Results for point defects in crystals that contain hydrogen: density of states near the Fermi level and distance to the site's neighbours

For 9 point defects in crystals that contain hydrogen, the density of states near the Fermi level and distance to the site's neighbours were calculated with r2SCAN, using GPAW. The values are collected below.

| crystal | crystal structure | defect | DOS within 0.4 eV of the Fermi level (states/eV per atom) | mean distance to neighbours (Å) |
|---|---|---|---|---|
| NbH2 | fluorite | C-doped, cell of 24 atoms | 0.40 | 1.9863 |
| TiH | rock salt | W-doped, cell of 32 atoms | 0.71 | 2.0025 |
| CaNiGeH | P4/nmm | 25% Ga | 0.35 | 2.3500 |
| ZnGeH6 | R-3 | Cu-doped, cell of 32 atoms | 0.09 | 1.6460 |
| MoH | P4_2/mmc | 25% F | 0.46 | 2.1748 |
| ScH2 | fluorite | 12.5% O | 0.31 | 2.0523 |
| BaGa2H2 | P-3m1 | F-doped, cell of 30 atoms | 0.06 | 2.0820 |
| TiH2 | I4/mmm | 25% O | 0.37 | 2.1693 |
| LuH2 | fluorite | F-doped, cell of 24 atoms | 0.20 | 2.2521 |

There is no clear connection here between the distance to the site's neighbours and the density of states near the Fermi level. The largest distance to the site's neighbours in the set belongs to CaNiGeH with 25% Ga at 2.3500 Å, the smallest to Cu-doped ZnGeH6 at 1.6460 Å. With a distance to the site's neighbours of 1.9863 Å for C-doped NbH2 and 2.0025 Å for W-doped TiH, the two are close in distance to the site's neighbours. Their densities of states near the Fermi level, 0.40 states/eV per atom and 0.71 states/eV per atom, are not.